**Results for crystals that contain nickel: net spin moments per atom**

The table lists net spin moments per atom for 6 crystals that contain nickel, calculated with LAK in VASP. Relaxation of the structures was done earlier with PBEsol. The mean atomic mass is not a calculated result but follows from the formula.

```
crystal      structure  net moment per atom (μB)  mean atomic mass (u)
NiO          rock salt                     1.000                 37.35
VNiSiGe         Pmn2_1                     0.260                 52.59
Co4NiPd3          Amm2                     1.185                 76.71
NiMoPb2O6        Fm-3m                     0.200                 66.50
Ni3TeO6             R3                     0.200                 39.97
Fe2Co3Ni3Pd       P31m                     1.535                 63.44
```

In this set, the net spin moment per atom does not follow the mean atomic mass in any clear way. Averaged over the 3 crystals that contain oxygen, the net spin moment per atom is 0.467 μB. For the rest it is 0.993 μB.